### Films that contain yttrium: ionisation energy, electron affinity, minimum direct gap and surface energy

This table holds ionisation energy, electron affinity, minimum direct gap and surface energy for 13 films that contain yttrium. The calculations used PBEsol as implemented in CP2K.

| crystal | crystal structure | film | ionisation energy (eV) | electron affinity (eV) | minimum direct gap (eV) | surface energy (J/m²) |
|---|---|---|---|---|---|---|
| YScInN3(100) | C2/m | 9.8 Å | 3.361 | 2.50 | 0.859 | 2.28 |
| YCuSO(11-20) | R3m | 5.7 Å | 3.860 | 2.45 | 1.584 | 0.99 |
| YSc4N5(110) | C2/m | 9.1 Å | 3.481 | 2.94 | 0.832 | 2.61 |
| LaYO3(11-20) | P3m1 | 5.7 Å | 3.855 | 1.24 | 2.886 | 1.30 |
| Y2ScAlN4(010) | C2/m | 4.9 Å | 3.285 | 2.74 | 0.582 | 2.48 |
| Y2ScInN4(110) | P4mm | 9.5 Å | 3.566 | 2.49 | 1.073 | 0.97 |
| YAsO4(110) | I4_1/amd | 5.0 Å | 7.620 | 4.32 | 3.296 | 0.86 |
| RbYS2(11-20) | R-3m | 8.2 Å | 4.425 | 2.04 | 2.388 | 0.67 |
| Y2TeO2(100) | I4/mmm | 7.8 Å | 2.856 | 1.91 | 0.941 | 1.17 |
| LaYS3(11-20) | P3m1 | 6.7 Å | 4.304 | 2.38 | 2.105 | 0.80 |
| Y2Si2O7(110) | C2/m | 10.7 Å | 6.455 | 2.17 | 4.286 | 1.05 |
| LiYS2(11-20) | R-3m | 3.9 Å | 5.817 | 2.79 | 3.046 | 0.83 |
| YAl2N3(10-10) | P-3m1 | 13.4 Å | 2.255 | 2.09 | 0.170 | 2.46 |

In ionisation energy, YAl2N3(10-10) sits at the bottom with 2.255 eV. YAsO4(110) sits at the top with 7.620 eV. The ionisation energy and the minimum direct gap mostly go together: a higher ionisation energy usually means a larger minimum direct gap. Not all crystals follow this. YSc4N5(110) has a higher ionisation energy than Y2TeO2(100), 3.481 eV against 2.856 eV. Its minimum direct gap, 0.832 eV, is still smaller than the 0.941 eV of Y2TeO2(100). A further case is LaYS3(11-20) against LaYO3(11-20). With 4.304 eV, LaYS3(11-20)'s ionisation energy is higher than the 3.855 eV of LaYO3(11-20). Even so, LaYS3(11-20)'s minimum direct gap of 2.105 eV is smaller than the 2.886 eV of LaYO3(11-20). Crystals that contain nitrogen (5 of them) average 3.190 eV in ionisation energy, the rest 4.899 eV.